**Summary of maximum shift of a host atom and outward shift of the neighbours for carbon vacancies**

Below are 20 carbon vacancies. Their maximum shift of a host atom and outward shift of the neighbours were calculated using PBEsol as implemented in the unnamed code.

```
crystal      crystal structure                                                                                          defect  max. shift of a host atom (Å)  mean outward shift of neighbours (Å)
FeCO3                     R-3c                                                                     C vacancy, cell of 29 atoms                           0.32                                  0.31
BC2N                    P222_1      C vacancy (next to 2 C and 2 N), −0.8% biaxial strain in the (010) plane, cell of 63 atoms                           0.17                                  0.14
Pt2Si3Sn2C3               P3m1                                                      C vacancy (next to 3 Si), cell of 39 atoms                           0.55                                  0.11
Ti3CN2                    Immm                                                                     C vacancy, cell of 29 atoms                           0.11                                  0.10
HfTi2CN2                  Imm2                                                                     C vacancy, cell of 29 atoms                           0.13                                  0.10
TaVC2                   P4/mmm                                              C vacancy (next to 4 Ta and 2 V), cell of 31 atoms                           0.13                                  0.09
Hf3Ti3C2N4                  Cm                                             C vacancy (next to 4 Hf and 2 Ti), cell of 35 atoms                           0.14                                  0.09
Hf4WC5                    R-3m                                                       C vacancy (site 2 of 3), cell of 29 atoms                           0.09                                  0.09
TaNbC2                    Pmma                                             C vacancy (next to 4 Nb and 2 Ta), cell of 31 atoms                           0.11                                  0.07
Hf4TiC5                   R-3m                                                       C vacancy (site 2 of 3), cell of 39 atoms                           0.07                                  0.07
YbC6                  P6_3/mmc                                                                     C vacancy, cell of 55 atoms                           1.06                                  0.07
Zr3C2                     R-3c                                                                     C vacancy, cell of 29 atoms                           0.09                                  0.06
Ti3SiC2               P6_3/mmc                                                                     C vacancy, cell of 47 atoms                           0.07                                  0.06
Ti3VSi2C2                 P3m1                                              C vacancy (next to 3 Ti and 3 V), cell of 31 atoms                           0.07                                  0.05
Nb6BC3                    Amm2                                                       C vacancy (next to 1 B), cell of 29 atoms                           0.08                                  0.04
SnC                     P6_3mc                                                       C vacancy (site 2 of 2), cell of 31 atoms                           0.12                                 -0.06
HfSiC2                  Cmc2_1  C vacancy (next to 3 Hf and 1 Si), +1.5% biaxial strain in the (10-10) plane, cell of 31 atoms                           0.22                                 -0.13
Si3C                      Imm2                                                                     C vacancy, cell of 39 atoms                           1.21                                 -0.18
Si4Sn3C3                   R3m                                                       C vacancy (site 3 of 3), cell of 29 atoms                           1.22                                 -1.22
Si7Ge4C3                   R3m                                                       C vacancy (site 2 of 3), cell of 41 atoms                           1.29                                 -1.29
```

The C vacancy in FeCO3 has the largest outward shift of the neighbours in the table (0.31 Å), and the C vacancy in Si7Ge4C3 the smallest outward shift of the neighbours (-1.29 Å). In this table there is no clear relation between outward shift of the neighbours and maximum shift of a host atom. Averaged over the 7 crystals that contain silicon, the outward shift of the neighbours is -0.37 Å. For the others it is 0.09 Å.